For 9 crystals of space group I4/mmm I calculated the mean nearest-neighbour distance and density of states near the Fermi level with r2SCAN+rVV10, using the unnamed plane-wave code, and collected the results below. The mean atomic mass is simply taken from each formula and isn't part of the calculated results.

```json
[
  {"crystal": "Ag3Sn", "mean nearest-neighbour distance (Å)": 2.96, "mean atomic mass (u)": 110.6, "DOS within 0.2 eV of the Fermi level (states/eV per atom)": 0.27},
  {"crystal": "InAg3", "mean nearest-neighbour distance (Å)": 2.93, "mean atomic mass (u)": 109.6, "DOS within 0.2 eV of the Fermi level (states/eV per atom)": 0.27},
  {"crystal": "Ru8W", "mean nearest-neighbour distance (Å)": 2.66, "mean atomic mass (u)": 110.3, "DOS within 0.2 eV of the Fermi level (states/eV per atom)": 1.06},
  {"crystal": "Ni4Sn2BiSb", "mean nearest-neighbour distance (Å)": 2.59, "mean atomic mass (u)": 100.4, "DOS within 0.2 eV of the Fermi level (states/eV per atom)": 0.63},
  {"crystal": "V7Cu", "mean nearest-neighbour distance (Å)": 2.53, "mean atomic mass (u)": 52.5, "DOS within 0.2 eV of the Fermi level (states/eV per atom)": 1.12},
  {"crystal": "V3Ni2", "mean nearest-neighbour distance (Å)": 2.49, "mean atomic mass (u)": 54.0, "DOS within 0.2 eV of the Fermi level (states/eV per atom)": 0.86},
  {"crystal": "LiNi8", "mean nearest-neighbour distance (Å)": 2.43, "mean atomic mass (u)": 52.9, "DOS within 0.2 eV of the Fermi level (states/eV per atom)": 1.15},
  {"crystal": "ZrNi2Si2", "mean nearest-neighbour distance (Å)": 2.38, "mean atomic mass (u)": 53.0, "DOS within 0.2 eV of the Fermi level (states/eV per atom)": 0.55},
  {"crystal": "LiCu2P2", "mean nearest-neighbour distance (Å)": 2.37, "mean atomic mass (u)": 39.2, "DOS within 0.2 eV of the Fermi level (states/eV per atom)": 0.18}
]
```

The largest mean nearest-neighbour distance belongs to Ag3Sn (2.96 Å), the smallest to LiCu2P2 (2.37 Å). Crystals with a larger mean nearest-neighbour distance mostly have a higher mean atomic mass as well, though not in every case. This does not hold for V7Cu and ZrNi2Si2, though: the mean nearest-neighbour distance of V7Cu is larger (2.53 Å compared with 2.38 Å), yet its mean atomic mass is lower than that of ZrNi2Si2 (52.5 u compared with 53.0 u).